For 13 films with (100) faces that contain oxygen, the table reports the surface energy and mean nearest-neighbour distance, computed at the PET-OMat-S level in UPET.

| crystal | crystal structure | film | surface energy (J/m²) | mean nearest-neighbour distance (Å) |
|---|---|---|---|---|
| PbSbClO2(100) | Cmcm | 5.7 Å | 0.40 | 2.26 |
| PbO2(100) | rutile | 5.0 Å | 0.69 | 2.15 |
| BaSrTiSnO6(100) | I-4 | 11.3 Å | 0.89 | 2.08 |
| HfNbO4(100) | Pmmn | 3.6 Å | 0.77 | 1.99 |
| ZrTiO4(100) | I-4m2 | 9.7 Å | 0.71 | 1.94 |
| Ta2FeO6(100) | P4_2/mnm | 9.6 Å | 0.94 | 1.94 |
| TaCrO4(100) | Cmmm | 9.7 Å | 2.00 | 1.93 |
| MgTaNbO6(100) | P-42_1m | 9.5 Å | 0.87 | 1.93 |
| CrSnO4(100) | Cmmm | 6.5 Å | 0.84 | 1.92 |
| TiO2(100) | C2/m | 11.7 Å | 0.69 | 1.85 |
| Al2O3(100) | C2/m | 5.8 Å | 0.57 | 1.80 |
| TiCrO4(100) | Pmn2_1 | 5.8 Å | 0.86 | 1.78 |
| CO2(100) | P4_12_12 | 6.1 Å | -0.68 | 1.29 |

No systematic connection between the surface energy and the mean nearest-neighbour distance is apparent in these data. Within the table, the mean nearest-neighbour distance is largest for PbSbClO2(100), at 2.26 Å, and smallest for CO2(100), at 1.29 Å.